This table holds calculated Poisson's ratios for 10 crystals that contain titanium. The method is PBEsol, and the program is Quantum ESPRESSO 7.5. The column with the mean atomic mass needs no calculation. The formula fixes it.

| crystal | structure | Poisson's ratio | mean atomic mass (u) |
|---|---|---|---|
| Ti3NbH8 | Pm-3m | 0.472 | 20 |
| TiNbC2 | P-6m2 | 0.344 | 41 |
| TiNiSb | half-Heusler | 0.304 | 76 |
| TiWN | P3m1 | 0.279 | 82 |
| TiAs | NiAs type | 0.271 | 61 |
| Hf3TiNi4Si4 | P-43m | 0.262 | 78 |
| Ti3InN4 | Pm-3m | 0.254 | 39 |
| Sr2TiMnO6 | Fm-3m | 0.239 | 37 |
| YTi3N4 | Pm-3m | 0.222 | 36 |
| Ti3CdC | Pm-3m | 0.220 | 54 |

Between the mean atomic mass and the Poisson's ratio there is no clear pattern here. The Poisson's ratio ranges from 0.220 for Ti3CdC up to 0.472 for Ti3NbH8.